For this report, 7 crystals that contain barium were studied. Their band gap and effective electron mass, as calculated with PW91 in FLEUR MaX-R8.1, are shown in the table. Before these calculations, the crystal structures were relaxed with PBE, which is another method. Unlike the other columns, the mean atomic mass was not calculated in the runs but simply worked out from the formula.

```
crystal                    mean atomic mass (u)  band gap (eV)  electron mass (mₑ)
Ba2NF (P-3m1)                                77          1.580                0.69
BaLaGaO4 (I4mm)                              59          3.108                0.69
BaTiO3 (cubic perovskite)                    47          1.749                0.64
BaSrO2 (P4/mmm)                              64          2.327                0.52
BaO (rock salt)                              77          2.141                0.52
BaZrO3 (cubic perovskite)                    55          3.174                0.51
BaSrHf2O6 (Fm-3m)                            68          3.705                0.48
```

Crystals with a larger band gap mostly have a smaller effective electron mass, although this is a tendency and not a strict rule. An exception is BaLaGaO4: its band gap is larger than that of BaO (3.108 eV against 2.141 eV), yet its effective electron mass is larger (0.69 mₑ against 0.52 mₑ).

The band gaps from PW91 are usually below the measured band gaps.